Table of minimum direct gaps for crystals that contain hydrogen

We ran PBEsol calculations in GPAW for 11 crystals that contain hydrogen. The table shows the resulting minimum direct gaps. The mean atomic mass is not a calculated result. It follows from the formula.

| crystal | structure | mean atomic mass (u) | minimum direct gap (eV) |
|---|---|---|---|
| CaH2 | rutile | 14 | 2.569 |
| LaH2F | P4/mmm | 40 | 2.064 |
| BeH2 | rutile | 4 | 4.900 |
| NaCuH2O2 | C2 | 20 | 2.271 |
| KHS | Pmc2_1 | 24 | 3.002 |
| Mg3H3N | Pm-3m | 13 | 3.435 |
| LiH | P6_3/mmc | 4 | 2.830 |
| NaBH4 | Cmcm | 6 | 6.378 |
| Ag6HS2Cl | C2 | 75 | 1.317 |
| Cs2AlInH6 | Fm-3m | 41 | 1.108 |
| BaLiH3 | cubic perovskite | 29 | 2.368 |

Cs2AlInH6 has the smallest minimum direct gap of all entries. NaBH4 has the largest minimum direct gap. Compare the minimum direct gap and mean atomic mass columns. Mostly, where the minimum direct gap is larger, the mean atomic mass is lower. The trend is not strict. For KHS the minimum direct gap is 3.002 eV, for CaH2 it is 2.569 eV. So KHS has the larger minimum direct gap. But the mean atomic mass of KHS (24 u) is higher than that of CaH2 (14 u).